# Films that contain tantalum: density of states near the Fermi level and mean nearest-neighbour distance

For 9 films that contain tantalum, density of states near the Fermi level and mean nearest-neighbour distance were calculated with PBEsol using GPAW 26.7.0. The results are given below.

| crystal | crystal structure | film | DOS within 0.2 eV of the Fermi level (states/eV per atom) | mean nearest-neighbour distance (Å) |
|---|---|---|---|---|
| TaNb3Mo2(11-20) | P-3m1 | 4.6 Å | 1.312 | 2.621 |
| Ta2NbSi3Ge3(001) | C2 | 6.7 Å | 0.770 | 2.607 |
| Ta5NbC6(100) | C2/m | 4.7 Å | 0.676 | 2.165 |
| Ta2GaC(10-10) | P6_3/mmc | 10.7 Å | 0.488 | 2.291 |
| TaW3Si8(001) | C2/m | 11.9 Å | 0.456 | 2.555 |
| Ta3Ga2Si3Ge(001) | – | 13 Å, Ga at the surface | 0.445 | 2.600 |
| TaC(110) | – | 9 Å, Ta at the surface | 0.368 | 2.159 |
| TaO2(110) | I4_1/amd | 4.3 Å | 0.353 | 1.921 |
| ZrTaC2(11-20) | R-3m | 8.0 Å | 0.295 | 2.165 |

Mean nearest-neighbour distance ranges from 1.921 Å for TaO2(110) to 2.621 Å for TaNb3Mo2(11-20). On the whole, density of states near the Fermi level follows mean nearest-neighbour distance. Entries with a larger mean nearest-neighbour distance mostly show a higher density of states near the Fermi level. Compare Ta3Ga2Si3Ge(001) (mean nearest-neighbour distance 2.600 Å, density of states near the Fermi level 0.445 states/eV per atom) with Ta5NbC6(100) (mean nearest-neighbour distance 2.165 Å, density of states near the Fermi level 0.676 states/eV per atom). Here the crystal with the larger mean nearest-neighbour distance has the lower density of states near the Fermi level. A close match in mean nearest-neighbour distance between TaNb3Mo2(11-20) and Ta2NbSi3Ge3(001) (2.621 Å, 2.607 Å) is accompanied by a clear difference in density of states near the Fermi level (1.312 states/eV per atom, 0.770 states/eV per atom).